# Table of work function, density of states near the Fermi level and net spin moment per atom for films with (100) faces that contain nickel

The table lists the work function, density of states near the Fermi level and net spin moment per atom of 7 films with (100) faces that contain nickel. All values were calculated with PBEsol in VASP 6.6.1.

```
crystal          crystal structure                     film  work function (eV)  DOS within 0.2 eV of the Fermi level (states/eV per atom)  net moment per atom (μB)
Ni2Pd(100)                    Immm                    6.5 Å                4.66                                                        1.8                     0.583
VNi3Rh5(100)                     –   8 Å, Ni at the surface                4.60                                                        1.5                     0.107
Ni3AuPd2(100)                    –  13 Å, Au at the surface                5.34                                                        1.4                     0.447
FeCoNi3(100)                     –   7 Å, Co at the surface                4.72                                                        1.4                     1.296
Fe2Ni3(100)                   C2/m                   10.7 Å                4.41                                                        1.0                     1.464
MnGaNi2(100)                     –   8 Å, Mn at the surface                4.56                                                        0.7                     1.044
ScMnGa2Ni4(100)                  –   8 Å, Sc at the surface                3.90                                                        0.6                     0.457
```

Where the work function is larger, the density of states near the Fermi level is mostly higher too. Ni3AuPd2(100) does not fit this pattern when set beside Ni2Pd(100). Its work function is larger, 5.34 eV against 4.66 eV. Its density of states near the Fermi level is lower, 1.4 states/eV per atom against 1.8 states/eV per atom. The highest density of states near the Fermi level in the table belongs to Ni2Pd(100), with 1.8 states/eV per atom. The lowest belongs to ScMnGa2Ni4(100), with 0.6 states/eV per atom.